**Calculated bulk modulus, elastic constant C44 and minimum optical phonon frequency: crystals that contain lead**

Each row is one of 15 crystals that contain lead, with its bulk modulus, elastic constant C44 and minimum optical phonon frequency as calculated with PET-OMAD-S in UPET.

| crystal | structure | bulk modulus (GPa) | C44 (GPa) | min. optical phonon at Γ (cm⁻¹) |
|---|---|---|---|---|
| Si7PbC8 | F-43m | 194.8 | 171.28 | 121.93 |
| Ru4Si3Pb | R3 | 179.6 | 79.59 | 106.35 |
| SnPbO3 | cubic perovskite | 155.9 | 72.38 | -119.10 |
| Pb2HN | R-3m | 52.9 | 51.38 | -352.80 |
| BaPbO3 | cubic perovskite | 108.3 | 49.34 | 26.35 |
| Ni3Pb2O2 | R-3m | 67.5 | 41.34 | 62.85 |
| Nb2PbO6 | P-31m | 93.6 | 34.94 | -74.48 |
| Nb6SnPb | Pm-3 | 151.7 | 34.48 | 74.35 |
| CdPb3Se3S | R3m | 54.3 | 30.95 | 38.71 |
| Ba3PbO | Pm-3m | 38.1 | 25.50 | 35.35 |
| SiSn2Pb | P3m1 | 42.1 | 13.60 | 21.59 |
| Li2PbSbN | P4/mmm | 54.6 | 11.51 | -28.79 |
| SiSn3Pb6 | R3m | 34.5 | 11.38 | 14.66 |
| LaScPb | I4/mmm | 50.2 | 8.15 | 46.56 |
| SiPb2 | fluorite | 43.4 | 2.41 | 76.36 |

Of all the crystals here, Si7PbC8 gives the highest bulk modulus, 194.8 GPa, and SiSn3Pb6 the lowest bulk modulus, 34.5 GPa. There's a trend here: go to a higher bulk modulus and the elastic constant C44 tends to be higher too. One exception is Nb6SnPb against Pb2HN: Nb6SnPb has the higher bulk modulus (151.7 GPa against 52.9 GPa), yet its elastic constant C44 is lower, 34.48 GPa against 51.38 GPa. If you put LaScPb next to Ba3PbO, you see the tendency fail again. The bulk modulus of LaScPb is higher (50.2 GPa against 38.1 GPa), but its elastic constant C44 (8.15 GPa) is lower than that of Ba3PbO (25.50 GPa). So look at the table of phonon frequencies here. Whenever you see a negative number, read it as an imaginary frequency. That tells us the structure isn't stable in this form.